The change in volume per atom and substitution energy of point defects in crystals that contain magnesium

For 16 point defects in crystals that contain magnesium, the change in volume per atom and substitution energy come from calculations with PBEsol in VASP. The table collects them.

```
crystal     crystal structure                                                                defect  change in volume (%)  substitution energy (eV)
Mg2ZnO3                I4/mmm                                             H-doped, cell of 30 atoms                  1.46                     5.712
Mg3Zn5O8                 P3m1                                            Ag-doped, cell of 48 atoms                  1.11                     3.843
Mg4AsCl5                P-62m                                             S-doped, cell of 30 atoms                  0.72                     2.269
Mg5ZnO6                  C2/m                                            Al-doped, cell of 24 atoms                  1.76                     2.147
MgZn2S3                  P3m1                                            Te-doped, cell of 48 atoms                  1.64                     1.893
MgCr5Se8                F-43m                                            Mo-doped, cell of 28 atoms                  1.05                     1.571
MgZn3Se2S2               P3m1                                            In-doped, cell of 32 atoms                  2.52                     1.540
MgIn2S4              I4_1/amd                                            Si-doped, cell of 28 atoms                 −2.37                     1.113
Mg2Cd3Te5                 R3m                                            Ga-doped, cell of 30 atoms                  0.02                     0.952
MgTiBi2S6                  R3                                            Zn-doped, cell of 30 atoms                 −3.45                     0.642
MgZnAg6                P4/mmm                                            Cd-doped, cell of 32 atoms                  0.31                     0.475
Mg2TaPt3               P4/mmm                                            Zn-doped, cell of 24 atoms                 −0.87                     0.384
KMgP                   P4/nmm                                            Ba-doped, cell of 24 atoms                  0.27                     0.222
MgZnO2                  I-42d  Ga-doped, +0.75% biaxial strain in the (001) plane, cell of 32 atoms                  0.69                     0.080
BaMg2                P6_3/mmc                                            Sr-doped, cell of 36 atoms                 −0.46                     0.016
YMg2B6                   Cmmm                                            Hf-doped, cell of 36 atoms                 −2.00                    −1.212
```

The change in volume per atom is largest for In-doped MgZn3Se2S2 (2.52 %) and smallest for Zn-doped MgTiBi2S6 (−3.45 %). As a tendency, the change in volume per atom is larger in crystals whose substitution energy is higher. An exception to the trend: Si-doped MgIn2S4 has a higher substitution energy than Ga-doped MgZnO2 (1.113 eV against 0.080 eV), but a smaller change in volume per atom (−2.37 % against 0.69 %). The 7 crystals that contain zinc have a mean change in volume per atom of 1.36 %. The others have a mean of −0.79 %.